**Computed defect formation energy and outward shift of the neighbours for point defects in crystals that contain zinc**

Here we compare 14 point defects in crystals that contain zinc by their defect formation energy and outward shift of the neighbours. Every value comes from a SevenNet-l3i5 calculation in SevenNet 0.13.0.

\begin{tabular}{lrrrr}
\hline
crystal & crystal structure & defect & defect formation energy (eV) & mean outward shift of neighbours (Å) \\
\hline
MgZn3CdSe5 & Imm2 & Cd-on-Zn antisite (site 2 of 3), cell of 30 atoms & 0.21 & 0.160 \\
Zn2Cd2TeS3 & Pmm2 & Cd vacancy (next to 2 S and 2 Te), cell of 31 atoms & 1.59 & -0.285 \\
MgZn2CdO4 & P3m1 & Zn-on-Cd antisite, cell of 32 atoms & -1.11 & -0.174 \\
Mg7Zn & P-6m2 & Mg-on-Zn antisite, cell of 72 atoms & 0.01 & 0.063 \\
ZnCu2O4 & I4\_1/amd & Cu-on-Zn antisite, cell of 28 atoms & 1.96 & -0.030 \\
Zn4TeSeS2 & Pm & S-on-Se antisite, cell of 32 atoms & -0.06 & -0.097 \\
Zn2GeSnO6 & R3 & Sn-on-Zn antisite (site 2 of 2), cell of 40 atoms & 1.76 & 0.127 \\
Zn6TeSe3S2 & P3m1 & S-on-Se antisite (site 1 of 3), cell of 36 atoms & -0.15 & -0.096 \\
MgZn2O3 & I-4m2 & O vacancy (next to 4 Zn), −2.4\% biaxial strain in the (001) plane, cell of 29 atoms & 3.82 & -0.245 \\
MgZn4CdO6 & Cm & Mg-on-Zn antisite (site 3 of 4), cell of 24 atoms & -2.39 & -0.014 \\
ZnCdSeS & P3m1 & Se-on-S antisite (next to 4 Zn), cell of 32 atoms & 0.04 & 0.082 \\
Zn2Cd3SeS4 & R3m & S vacancy (site 3 of 4), cell of 29 atoms & 3.23 & 0.149 \\
Mg3ZnO4 & Cmmm & O vacancy (next to 4 Mg and 2 Zn), cell of 31 atoms & 5.53 & -0.051 \\
Mg2ZnCu3 & R-3m & Cu vacancy, cell of 23 atoms & 0.95 & -0.041 \\
\hline
\end{tabular}

No crystal here has an outward shift of the neighbours above that of the Cd-on-Zn antisite in MgZn3CdSe5, 0.160 Å, and none falls below that of the Cd vacancy in Zn2Cd2TeS3, -0.285 Å. This set of crystals reveals no clear connection between the defect formation energy and the outward shift of the neighbours. On average, the outward shift of the neighbours comes to -0.159 Å for the 3 crystals that contain tellurium and to 0.002 Å for the rest. The defects are neutral, and their energies refer to atoms exchanged with the pure elements.